Band gap, volume per atom, formation energy and density of crystals of space group Cm

The table lists band gap, volume per atom, formation energy and density for 11 crystals of space group Cm. All values were calculated at the WC level with SIESTA.

<table>
<tr><th>crystal</th><th>band gap (eV)</th><th>volume per atom (Å³)</th><th>formation energy (eV/atom)</th><th>density (g/cm³)</th></tr>
<tr><td>Ga5InN6</td><td>1.227</td><td>12.2</td><td>-0.633</td><td>6.21</td></tr>
<tr><td>InAlSb2</td><td>0.000</td><td>25.8</td><td>-0.003</td><td>6.19</td></tr>
<tr><td>Zr2HfGeO8</td><td>3.348</td><td>13.4</td><td>-3.040</td><td>5.80</td></tr>
<tr><td>Al2Ga3InN6</td><td>1.730</td><td>11.9</td><td>-0.933</td><td>5.39</td></tr>
<tr><td>Sc4AlGa3N8</td><td>0.737</td><td>10.3</td><td>-1.456</td><td>5.33</td></tr>
<tr><td>AlGa7As5N3</td><td>0.000</td><td>18.3</td><td>-0.258</td><td>5.27</td></tr>
<tr><td>AlGa7Sb3As5</td><td>0.000</td><td>25.4</td><td>-0.235</td><td>5.12</td></tr>
<tr><td>Al3Ga2InAs5P</td><td>0.953</td><td>23.7</td><td>-0.382</td><td>4.33</td></tr>
<tr><td>MgZnSiO4</td><td>2.584</td><td>11.1</td><td>-2.316</td><td>3.88</td></tr>
<tr><td>Al2SiGeO7</td><td>3.443</td><td>10.5</td><td>-2.696</td><td>3.82</td></tr>
<tr><td>Al3Ga3AsP5</td><td>1.362</td><td>21.0</td><td>-0.481</td><td>3.42</td></tr>
</table>

Crystals with a larger volume per atom tend to have a higher formation energy. One exception: volume per atom is 13.4 Å³ for Zr2HfGeO8 and 10.3 Å³ for Sc4AlGa3N8, while formation energy is -3.040 eV/atom for Zr2HfGeO8 and -1.456 eV/atom for Sc4AlGa3N8, so the formation energy of Zr2HfGeO8 is lower despite its larger volume per atom.